Reading a table of bulk modulus, Debye temperature and density for crystals that contain cadmium

Each row of the table is one of 10 crystals that contain cadmium, and the columns give the bulk modulus, Debye temperature and density. These values were obtained by calculation with MACE-MPA-0 in MACE.

| crystal | bulk modulus (GPa) | elastic Debye temperature (K) | density (g/cm³) |
|---|---|---|---|
| Mg2Cd3HgTe6 (Cm) | 33.3 | 156.4 | 5.17 |
| CdSe (wurtzite) | 39.2 | 169.6 | 5.24 |
| AlCd2Ni (Pm) | 55.3 | 219.2 | 7.11 |
| MgCdS2 (P-3m1) | 75.2 | 284.2 | 4.28 |
| MgZn2CdO4 (P1) | 96.2 | 324.6 | 4.90 |
| Mg3Zn2CdO6 (Pm) | 108.3 | 415.2 | 4.39 |
| Cd2SnO4 (spinel) | 113.4 | 309.6 | 6.71 |
| Mg2Zn2CdCuO6 (Cm) | 114.0 | 368.0 | 4.83 |
| CaMg3CdO5 (Imm2) | 130.0 | 604.8 | 4.43 |
| Sc3ZnGaCdO8 (R3m) | 149.4 | 490.9 | 4.86 |

There is a tendency here, though not a strict law. A higher Debye temperature generally goes with a higher bulk modulus. Not every pair follows this rule. MgZn2CdO4 has a higher Debye temperature than Cd2SnO4 (324.6 K against 309.6 K), yet its bulk modulus is lower: 96.2 GPa against 113.4 GPa. A mean bulk modulus of 118.5 GPa for the 6 crystals that contain oxygen stands against 50.8 GPa for all the others.